Calculations with r2SCAN+SOC in the unnamed code give the formation energy and volume per atom for each of the 13 crystals that contain indium in the table.

| crystal | structure | formation energy (eV/atom) | volume per atom (Å³) |
|---|---|---|---|
| Hf3InN4 | Pm-3m | -1.255 | 11.994 |
| LiIn2BiSe2 | I-4m2 | -0.657 | 30.141 |
| InAgSe2 | I-42d | -0.535 | 28.060 |
| Ga3InSb2AsP | Cm | -0.299 | 26.413 |
| Hf2In5 | P4/mbm | -0.254 | 23.171 |
| InSb | wurtzite | -0.238 | 35.238 |
| In2Ru | P4/mmm | -0.171 | 21.044 |
| Ti3In | P4/mmm | -0.139 | 18.125 |
| InAu5 | R32 | -0.094 | 17.919 |
| Nb3In | P4/mmm | -0.089 | 18.848 |
| In3Ru2Pb | Fmmm | 0.003 | 21.556 |
| In3Ru2Pb | Pmma | 0.007 | 21.635 |
| InRu2Pb3 | Fmmm | 0.319 | 23.263 |

The volume per atom ranges from 11.994 Å³ for Hf3InN4 to 35.238 Å³ for InSb. No clear connection between the formation energy and the volume per atom can be read from this table.